Calculated mean nearest-neighbour distance and density for crystals that contain sulfur

This table contains 10 crystals that contain sulfur with their mean nearest-neighbour distance and density, calculated with PET-MAD-S 1.6+D3(BJ) in UPET. Mean atomic mass is derived from the formula, not from the calculations.

| crystal | mean nearest-neighbour distance (Å) | mean atomic mass (u) | density (g/cm³) |
|---|---|---|---|
| RbBS3 (P2_1/c) | 2.20 | 38.49 | 2.8 |
| Ga8Se5S3 (P3m1) | 2.41 | 65.55 | 4.7 |
| HfTiS4 (P2/m) | 2.45 | 59.10 | 4.8 |
| InS (Pnnm) | 2.52 | 73.44 | 5.1 |
| Al8Te4Se3S (P3m1) | 2.53 | 62.20 | 3.8 |
| Hf3Se2S4 (P-3m1) | 2.57 | 91.29 | 6.5 |
| Cd2TeS (P3m1) | 2.61 | 96.12 | 5.4 |
| ZrSnSe3S (P3m1) | 2.66 | 79.82 | 5.3 |
| ScAg2SbS4 (P2/m) | 2.66 | 63.84 | 5.3 |
| Bi6Te3Se4S2 (Cm) | 2.89 | 134.45 | 7.4 |

The data show a general tendency for mean nearest-neighbour distance to increase as density increases. The tendency does not hold for Hf3Se2S4 compared with ZrSnSe3S. Although Hf3Se2S4 has the higher density (6.5 g/cm³, against 5.3 g/cm³ for ZrSnSe3S), its mean nearest-neighbour distance of 2.57 Å is smaller than the 2.66 Å of ZrSnSe3S. Another case: HfTiS4 has a higher density than Al8Te4Se3S (4.8 g/cm³ vs. 3.8 g/cm³), while the mean nearest-neighbour distance of HfTiS4 (2.45 Å) is smaller than that of Al8Te4Se3S (2.53 Å). The largest mean nearest-neighbour distance in the table is that of Bi6Te3Se4S2 (2.89 Å), the smallest that of RbBS3 (2.20 Å).